**Calculated formation energy and minimum direct gap for crystals that contain selenium**

Below you will find 20 crystals that contain selenium. Their formation energy and minimum direct gap were calculated with LDA, and CP2K was the program used. The column with the mean atomic mass is worked out from the formula and is not an output of the calculations.

| crystal | formation energy (eV/atom) | mean atomic mass (u) | minimum direct gap (eV) |
|---|---|---|---|
| La2Se3 (R-3m) | −1.85 | 102.95 | 2.03 |
| Mg3SeS2 (I-4m2) | −1.34 | 36.00 | 2.65 |
| Mg3Se2S (Imm2) | −1.26 | 43.82 | 2.45 |
| Mg6Te2SeS3 (Pmm2) | −1.15 | 48.02 | 1.87 |
| ZrSnSe2S2 (P3m1) | −0.99 | 72.00 | 1.13 |
| ZnSeO4 (I4_1/a) | −0.97 | 34.72 | 2.36 |
| ScAl2InSe6 (Cm) | −0.94 | 68.76 | 1.03 |
| MgZn3Se4 (R3m) | −0.79 | 67.04 | 1.32 |
| Zn3CdSe4 (P-4m2) | −0.64 | 78.05 | 0.90 |
| ZrSnSe4 (I-4) | −0.56 | 87.64 | 1.04 |
| SiSeS (P3m1) | −0.54 | 46.37 | 1.41 |
| In8Se7S (Pm) | −0.51 | 93.96 | 0.26 |
| GaIn3Se4 (P3m1) | −0.49 | 91.26 | 0.25 |
| In4TeSeS2 (R3m) | −0.49 | 91.25 | 0.15 |
| Cd4Pb2Se3S3 (P3m1) | −0.47 | 99.76 | 0.93 |
| In4TeSe2S (P3m1) | −0.46 | 97.11 | 0.18 |
| SnPb4Te4Se (R3m) | −0.37 | 153.69 | 0.31 |
| Zn4PbTe4Se (R3m) | −0.36 | 105.81 | 0.57 |
| Tl3BiSe3 (R3m) | −0.27 | 151.29 | 0.55 |
| Ge6Te2Se3S (Pm) | −0.18 | 80.00 | 0.23 |

One trend stands out: when the formation energy is higher, the minimum direct gap is in most cases smaller. Not every pair follows it. Compare Tl3BiSe3 and In4TeSeS2: the formation energy of Tl3BiSe3 is −0.27 eV/atom, that of In4TeSeS2 is −0.49 eV/atom, but for the minimum direct gap we find 0.55 eV for Tl3BiSe3 and 0.15 eV for In4TeSeS2, so the minimum direct gap of Tl3BiSe3 is larger. The 4 crystals that contain magnesium have a mean formation energy of −1.14 eV/atom. For the others, the mean is −0.63 eV/atom.